Table of band gaps for crystals of space group P-6m2

The values in this table are calculated band gaps for 10 crystals of space group P-6m2, obtained with HSE06 as implemented in VASP. Geometries were taken from a prior relaxation with rev-vdW-DF2. The mean atomic mass is taken from the formula rather than from the calculations.

| crystal | band gap (eV) | mean atomic mass (u) |
|---|---|---|
| Si2GeC | 0.0 | 35 |
| ScBN2 | 0.0 | 21 |
| Ga3B3Sb2N4 | 0.0 | 45 |
| CdZnS2 | 0.5 | 60 |
| WMoTe4 | 1.2 | 132 |
| WMoSe2S2 | 1.4 | 84 |
| GaBP2 | 1.5 | 36 |
| WMoS4 | 1.5 | 68 |
| Ge3SnBr8 | 2.3 | 81 |
| BN | 5.7 | 12 |

Sorting the crystals by band gap reveals no clear pattern in the mean atomic mass.